On the change in volume per atom and distance to the site's neighbours of point defects in crystals that contain antimony

For 8 point defects in crystals that contain antimony, the table gives the change in volume per atom and distance to the site's neighbours as calculated with PET-OMat-S in UPET.

```
crystal	crystal structure	defect	change in volume (%)	mean distance to neighbours (Å)
Al5Ga2Sb2As5	R3m	Be-doped, cell of 42 atoms	-1.3	2.389
AlSb	zinc blende	12.5% Pb	4.4	2.943
Al2GaSb3	P3m1	Zn-doped, cell of 36 atoms	-0.2	2.660
In4SbP3	P-43m	Ge-doped, cell of 32 atoms	0.8	2.659
AlGa2Sb3	Cm	16.7% Si	-0.1	2.651
In6SbAs2P3	P31m	16.7% Pb	3.9	2.812
MgAgSb	P4/nmm	Bi-doped, cell of 24 atoms	0.7	3.110
Al2SbAs	P-4m2	12.5% Hg	2.0	2.715
```

In most cases, where the distance to the site's neighbours is larger, the change in volume per atom is larger too. Bi-doped MgAgSb and In6SbAs2P3 with 16.7% Pb depart from this pattern. The distance to the site's neighbours is larger for Bi-doped MgAgSb (3.110 Å) than for In6SbAs2P3 with 16.7% Pb (2.812 Å), yet the change in volume per atom of Bi-doped MgAgSb, at 0.7 %, is smaller than the 3.9 % found for In6SbAs2P3 with 16.7% Pb.